Density of states near the Fermi level and maximum atomic spin moment for crystals of three elements: calculated values

Here we have 9 crystals of three elements. Their density of states near the Fermi level and maximum atomic spin moment were computed with PBE, using VASP. For the structures, we relied on a prior relaxation with LDA.

```
crystal  structure  DOS within 0.2 eV of the Fermi level (states/eV per atom)  max. spin moment of an atom (μB)
Zn3CuO4       C2/m                                                        0.1                              0.56
Ti3V3C4       P3m1                                                        0.5                              0.65
TaMnGe4       C2/m                                                        0.4                              1.24
GaInCo4      P-6m2                                                        1.7                              1.31
TaCrC2        R-3m                                                        0.5                              1.70
Mn2CoRu       Pmmm                                                        1.6                              2.14
Mn2CoPd       Pmmm                                                        1.5                              2.47
Cr2SeO       P-4m2                                                        0.3                              2.79
MnPdGe       P-62m                                                        0.3                              3.28
```

Looking at the density of states near the Fermi level, GaInCo4 sits at the top with 1.7 states/eV per atom, while Zn3CuO4 is at the bottom with 0.1 states/eV per atom. In this table, the density of states near the Fermi level and the maximum atomic spin moment show no clear relation to each other. A mean density of states near the Fermi level of 1.6 states/eV per atom holds for the 3 crystals that contain cobalt, while the rest average 0.3 states/eV per atom.